## Crystals of space group Amm2: mean nearest-neighbour distance, density and formation energy

Values of mean nearest-neighbour distance, density and formation energy for 13 crystals of space group Amm2. They were calculated in GPAW with PBEsol. The mean atomic mass is given for reference. It follows directly from the formula.

| crystal | mean atomic mass (u) | mean nearest-neighbour distance (Å) | density (g/cm³) | formation energy (eV/atom) |
|---|---|---|---|---|
| In3Cu3Ag4 | 96.66 | 2.75 | 9.399 | 0.09 |
| CuPt | 129.31 | 2.56 | 15.144 | 0.09 |
| AlGa7Ag4 | 78.88 | 2.63 | 6.938 | -0.01 |
| AlGa3Sb4 | 90.40 | 2.65 | 5.233 | -0.13 |
| Mg6SnAs | 42.43 | 2.89 | 3.214 | -0.13 |
| Cu6SbAsSe8 | 75.61 | 2.39 | 5.787 | -0.14 |
| CdCu4HgSn2Te8 | 114.09 | 2.61 | 6.442 | -0.15 |
| Co5PdSiGe2 | 63.83 | 2.29 | 8.834 | -0.26 |
| PdPt3Si2 | 124.64 | 2.44 | 14.453 | -0.71 |
| K2CuAuO4 | 50.34 | 2.07 | 4.542 | -0.87 |
| NbS2F | 44.01 | 2.14 | 3.070 | -1.29 |
| MgZrTiO5 | 30.42 | 1.96 | 4.093 | -3.16 |
| ZrHf2NbO8 | 55.76 | 2.06 | 8.585 | -3.24 |

The mean nearest-neighbour distance of Mg6SnAs is 2.89 Å, the largest here. The mean nearest-neighbour distance of MgZrTiO5 is 1.96 Å, the smallest here. There is a tendency here. Crystals with a larger mean nearest-neighbour distance usually have a higher formation energy. An example that breaks the trend is AlGa3Sb4, whose mean nearest-neighbour distance of 2.65 Å is larger than the 2.56 Å of CuPt, but whose formation energy of -0.13 eV/atom is lower than the 0.09 eV/atom of CuPt.